### Results for crystals of four elements: density and mean nearest-neighbour distance

The table below gives the density and mean nearest-neighbour distance of 17 crystals of four elements. All values were calculated with SevenNet-l3i5+D3(BJ) in SevenNet.

```
crystal,structure,density (g/cm³),mean nearest-neighbour distance (Å)
Zr2HfTiO8,Pm,3.68,1.942
ZrHf2TiO8,P-42m,7.98,1.991
Mg3Zn2HgO6,Cm,5.36,1.997
BaTi2PbO6,Amm2,6.92,2.039
ScTaPb2O6,Amm2,8.83,2.060
Zr2TiPb3O9,Amm2,7.81,2.076
SrCaZr2O6,Imm2,4.92,2.163
Y2Sc3AlN6,Cm,4.91,2.177
BaCaZr2O6,I-42m,5.35,2.216
Sr2ZrHfO6,P4/mmm,6.30,2.237
Ba2ZrHfO6,P4/mmm,7.14,2.269
Ba2HfPbO6,P4/mmm,8.19,2.275
YScInN3,Imm2,6.25,2.293
Bi2BrClO2,Imma,7.96,2.592
Ca4BiAsO,Cmcm,4.49,2.627
Sb4Te4SeS,Pm,6.22,2.832
BiSbTe2Se,Pm,7.17,2.933
```

The largest mean nearest-neighbour distance in the table belongs to BiSbTe2Se, at 2.933 Å. The smallest belongs to Zr2HfTiO8, at 1.942 Å. In this table, the density and the mean nearest-neighbour distance show no clear relation. Compare YScInN3 and Sb4Te4SeS. Their density is close (6.25 g/cm³ against 6.22 g/cm³), their mean nearest-neighbour distance is not (2.293 Å against 2.832 Å).